For 11 tellurium vacancies in crystals that contain tellurium, the maximum shift of a host atom, defect formation energy and outward shift of the neighbours were computed with PET-OMat-S in UPET. The table shows them.

| crystal | crystal structure | defect | max. shift of a host atom (Å) | defect formation energy (eV) | mean outward shift of neighbours (Å) |
|---|---|---|---|---|---|
| Zn4Te2SeS | Amm2 | Te vacancy, cell of 31 atoms | 1.60 | 2.9 | -0.300 |
| MgCd3HgTe5 | Imm2 | Te vacancy (site 3 of 5), cell of 29 atoms | 0.89 | 2.8 | -0.165 |
| HgTe | wurtzite | Te vacancy, cell of 35 atoms | 0.85 | 1.5 | -0.405 |
| BiSbTe3 | – | Te vacancy (next to 3 Bi and 3 Sb), sheet, cell of 19 atoms | 0.51 | 1.8 | -0.143 |
| SnPbTeS | R3m | Te vacancy, cell of 27 atoms | 0.46 | 1.7 | -0.062 |
| InBi2SbTe6 | – | Te vacancy (site 4 of 6), sheet, cell of 19 atoms | 0.29 | 1.5 | -0.056 |
| Ge2Sb2Te5 | Cm | Te vacancy (site 4 of 5), cell of 35 atoms | 0.25 | 1.3 | 0.171 |
| Zr3Te2S | R32 | Te vacancy, cell of 23 atoms | 0.12 | 3.5 | -0.103 |
| PtTe2 | CdI2 type | Te vacancy, cell of 26 atoms | 0.09 | 1.0 | 0.069 |
| NbRe3Te4S4 | R3m | Te vacancy (next to 3 Re), cell of 23 atoms | 0.06 | 2.8 | 0.013 |
| ReMoTe2S2 | Imm2 | Te vacancy (next to 1 Mo and 2 Re), cell of 23 atoms | 0.05 | 2.6 | 0.036 |

The maximum shift of a host atom is largest for the Te vacancy in Zn4Te2SeS (1.60 Å) and smallest for the Te vacancy in ReMoTe2S2 (0.05 Å). On the whole, the maximum shift of a host atom is smaller where the outward shift of the neighbours is larger. Compare the Te vacancy in Ge2Sb2Te5 with the Te vacancy in NbRe3Te4S4: outward shift of the neighbours 0.171 Å against 0.013 Å, maximum shift of a host atom 0.25 Å against 0.06 Å. The outward shift of the neighbours of the Te vacancy in Ge2Sb2Te5 is larger, and still its maximum shift of a host atom is larger.

The defects are neutral, and their energies are for atoms exchanged with the pure elements.